Mean nearest-neighbour distance and surface energy in films that contain aluminium

The mean nearest-neighbour distance and surface energy of 10 films that contain aluminium follow. They were calculated with SevenNet, using SevenNet-l3i5.

| crystal | crystal structure | film | mean nearest-neighbour distance (Å) | surface energy (J/m²) |
|---|---|---|---|---|
| AlFeF5(100) | Immm | 7.2 Å | 1.8235 | 0.561 |
| AlBAs2(11-20) | R3m | 16.7 Å | 2.1919 | 0.356 |
| Al2AsP(11-20) | R3m | 4.0 Å | 2.3508 | 0.653 |
| Al4AsP3(11-20) | R3m | 5.9 Å | 2.3614 | 0.881 |
| Al4CoAg(11-20) | R-3m | 6.2 Å | 2.4221 | 1.198 |
| Al2Cu(110) | antifluorite | 10.1 Å | 2.4940 | 1.206 |
| ZnAl2Ga2Pt(010) | R3m | 8.4 Å | 2.5347 | 0.887 |
| Al5GaSb6(010) | Cm | 13.2 Å | 2.6702 | 0.478 |
| AlRh3(0001) | P6_3/mmc | 6.5 Å | 2.6849 | 1.776 |
| TiAl3(100) | I4/mmm | 5.7 Å | 2.7319 | 1.583 |

There is a positive tendency. Where the surface energy is higher, the mean nearest-neighbour distance is mostly larger too. Not every pair fits. For Al4AsP3(11-20) the surface energy is 0.881 J/m² and the mean nearest-neighbour distance is 2.3614 Å. For Al5GaSb6(010) they are 0.478 J/m² and 2.6702 Å. The mean nearest-neighbour distance of Al4AsP3(11-20) is smaller, although its surface energy is higher. TiAl3(100) has the largest mean nearest-neighbour distance in the table, 2.7319 Å. AlFeF5(100) has the smallest mean nearest-neighbour distance, 1.8235 Å.